**Results for films with (11-20) faces: ionisation energy, electron affinity and band gap**

The table lists ionisation energy, electron affinity and band gap for 12 films with (11-20) faces. All values were calculated with PBEsol in GPAW with local orbitals. The structures were relaxed with PBE before these calculations.

<table>
<tr><th>crystal</th><th>crystal structure</th><th>film</th><th>ionisation energy (eV)</th><th>electron affinity (eV)</th><th>band gap (eV)</th></tr>
<tr><td>SrZn2Sb2(11-20)</td><td>P-3m1</td><td>9.1 Å</td><td>3.87</td><td>3.1</td><td>0.8</td></tr>
<tr><td>TlBiSe2(11-20)</td><td>R-3m</td><td>4.3 Å</td><td>4.86</td><td>3.2</td><td>1.6</td></tr>
<tr><td>Pb3TeSeS(11-20)</td><td>P3m1</td><td>4.4 Å</td><td>4.78</td><td>3.2</td><td>1.6</td></tr>
<tr><td>Al5Ga3B2N10(11-20)</td><td>–</td><td>8 Å, B at the surface</td><td>5.37</td><td>3.3</td><td>2.1</td></tr>
<tr><td>MgCd2Te2Se(11-20)</td><td>P3m1</td><td>4.5 Å</td><td>5.75</td><td>3.4</td><td>2.3</td></tr>
<tr><td>GaInSb2(11-20)</td><td>P3m1</td><td>4.5 Å</td><td>4.96</td><td>3.6</td><td>1.4</td></tr>
<tr><td>AlGa2As2P(11-20)</td><td>P3m1</td><td>4.0 Å</td><td>5.43</td><td>3.6</td><td>1.9</td></tr>
<tr><td>Al2SbAs(11-20)</td><td>P3m1</td><td>4.2 Å</td><td>5.32</td><td>3.6</td><td>1.7</td></tr>
<tr><td>GaAlN2(11-20)</td><td>–</td><td>8 Å, Ga at the surface</td><td>5.78</td><td>3.7</td><td>2.0</td></tr>
<tr><td>GeSn3C2(11-20)</td><td>P3m1</td><td>3.8 Å</td><td>4.70</td><td>4.1</td><td>0.6</td></tr>
<tr><td>InN(11-20)</td><td>wurtzite</td><td>3.6 Å</td><td>5.58</td><td>4.3</td><td>1.2</td></tr>
<tr><td>MnCdS2(11-20)</td><td>R3m</td><td>8.2 Å</td><td>4.89</td><td>4.3</td><td>0.5</td></tr>
</table>

A higher ionisation energy goes with a larger band gap in most cases here. One exception is InN(11-20) against Al2SbAs(11-20). InN(11-20) has the higher ionisation energy (5.58 eV against 5.32 eV), but its band gap is smaller: 1.2 eV against 1.7 eV. MnCdS2(11-20) against SrZn2Sb2(11-20) is a further exception. For MnCdS2(11-20) the ionisation energy is 4.89 eV, for SrZn2Sb2(11-20) it is 3.87 eV, so MnCdS2(11-20) has the higher ionisation energy. The band gap of MnCdS2(11-20) is 0.5 eV, which is smaller than 0.8 eV. The ionisation energy is highest for GaAlN2(11-20) (5.78 eV) and lowest for SrZn2Sb2(11-20) (3.87 eV).